The distance to the site's neighbours and substitution energy given here for 9 tungsten-doped crystals were obtained by calculation, with PBE+D3(BJ) as the method and VASP 6.6.1 as the code.

\begin{tabular}{lrrrr}
\hline
crystal & crystal structure & defect & mean distance to neighbours (Å) & substitution energy (eV) \\
\hline
Ti2Se3S & P3m1 & W-doped, cell of 24 atoms & 2.536 & 1.84 \\
MoTeS & P6\_3mc & W-doped, cell of 24 atoms & 2.567 & 0.40 \\
Mo2Se3S & P3m1 & W-doped, cell of 24 atoms & 2.525 & 0.36 \\
TaMoSe4 & P-6m2 & W-doped, −0.75\% biaxial strain in the (0001) plane, cell of 24 atoms & 2.539 & 0.35 \\
Mo4Se3S5 & P3m1 & W-doped, cell of 36 atoms & 2.463 & 0.26 \\
NbMoSe2S2 & P3m1 & W-doped, cell of 24 atoms & 2.479 & 0.26 \\
TaMoTe2S2 & P-6m2 & W-doped, cell of 24 atoms & 2.428 & 0.18 \\
VMoS4 & P-6m2 & W-doped, cell of 24 atoms & 2.398 & 0.16 \\
ReSnSeS3 & P3m1 & W-doped, cell of 24 atoms & 2.453 & -0.98 \\
\hline
\end{tabular}

As a broad tendency, the crystals with a larger distance to the site's neighbours are also the ones with a higher substitution energy, though not in every case. The comparison between W-doped MoTeS and W-doped Ti2Se3S departs from this pattern, since W-doped MoTeS has the larger distance to the site's neighbours, 2.567 Å against 2.536 Å, while its substitution energy is lower, 0.40 eV against 1.84 eV. Among all entries, W-doped Ti2Se3S shows the highest substitution energy and W-doped ReSnSeS3 the lowest substitution energy, with values of 1.84 eV and -0.98 eV respectively.